# Computed mean nearest-neighbour distance, band gap and surface energy for films that contain sulfur

For 16 films that contain sulfur, the mean nearest-neighbour distance, band gap and surface energy were obtained from PBE calculations in VASP 6.6.1 and are collected in the following table.

| crystal | crystal structure | film | mean nearest-neighbour distance (Å) | band gap (eV) | surface energy (J/m²) |
|---|---|---|---|---|---|
| TlBiS2(11-20) | R-3m | 6.2 Å | 2.88 | 0.00 | 0.50 |
| NiPt3S4(110) | Pmmm | 6.0 Å | 2.23 | 0.00 | 0.53 |
| CoSbS(100) | Pmn2_1 | 5.5 Å | 2.23 | 0.00 | 1.04 |
| ZrSiS(100) | P4/nmm | 16.0 Å | 2.58 | 0.00 | 1.57 |
| ZrCS(010) | C2/m | 5.4 Å | 1.94 | 0.00 | 1.16 |
| BaNiS2(100) | P4/nmm | 6.6 Å | 2.46 | 0.00 | 0.62 |
| BiSb3Te4S2(010) | Cm | 6.3 Å | 2.70 | 0.22 | 0.28 |
| CuSbS2(010) | Pnma | 3.8 Å | 2.28 | 0.78 | 0.12 |
| ZrHfS4(100) | I-4m2 | 7.6 Å | 2.45 | 0.83 | 0.35 |
| Ag2SO4(001) | Fddd | 15.3 Å | 1.72 | 1.24 | 0.30 |
| Cd2SeS(11-20) | R3m | 6.4 Å | 2.55 | 1.59 | 0.32 |
| SrCaTeS(11-20) | R3m | 11.0 Å | 2.92 | 1.66 | 0.63 |
| CdS(11-20) | wurtzite | 8.4 Å | 2.51 | 1.85 | 0.31 |
| K2S(111) | antifluorite | 8.6 Å | 3.23 | 2.01 | 0.17 |
| Zn3TeSeS(11-20) | P3m1 | 4.1 Å | 2.37 | 2.52 | 0.17 |
| MgCdSeS(11-20) | P3m1 | 4.2 Å | 2.45 | 2.72 | 0.30 |

For the 3 crystals that contain selenium, the band gap averages 2.28 eV, against 0.66 eV for all other entries. A larger band gap is generally accompanied by a lower surface energy, although the trend is not strict. This tendency does not hold for SrCaTeS(11-20) and BiSb3Te4S2(010). Although SrCaTeS(11-20) has the larger band gap of the two (1.66 eV against 0.22 eV), its surface energy, 0.63 J/m², is higher than that of BiSb3Te4S2(010), 0.28 J/m².